# Crystals of space group I4/mmm: mean nearest-neighbour distance, density and formation energy

This table contains calculated mean nearest-neighbour distance, density and formation energy for 9 crystals of space group I4/mmm. Method: PET-MAD-S 1.6. Program: UPET. The mean atomic mass is not a calculated result. It follows from the chemical formula.

\begin{tabular}{lrrrr}
\hline
crystal & mean nearest-neighbour distance (Å) & mean atomic mass (u) & density (g/cm³) & formation energy (eV/atom) \\
\hline
BaZn2As2 & 2.737 & 84 & 6.0 & -0.83 \\
LiAu2Sb2 & 2.925 & 129 & 8.5 & -0.05 \\
AgSn2 & 3.033 & 115 & 8.2 & 0.14 \\
Li2SiN2 & 1.786 & 14 & 1.7 & -0.50 \\
Ta2S5 & 2.324 & 75 & 3.7 & -0.62 \\
Sr2HfSe4 & 2.708 & 96 & 5.4 & -1.88 \\
Ge2SnS3 & 2.633 & 60 & 4.6 & -0.24 \\
Ba3Sn2Te7 & 3.057 & 129 & 5.7 & -1.03 \\
LaYSi & 3.080 & 85 & 5.1 & -0.64 \\
\hline
\end{tabular}

Of all entries, LaYSi has the largest mean nearest-neighbour distance, 3.080 Å, and Li2SiN2 the smallest mean nearest-neighbour distance, 1.786 Å. A larger mean nearest-neighbour distance mostly goes with a higher mean atomic mass in this set. Against the trend, LaYSi, although its mean nearest-neighbour distance (3.080 Å) is larger than that of LiAu2Sb2 (2.925 Å), has a mean atomic mass of 85 u, which is lower than the 129 u of LiAu2Sb2.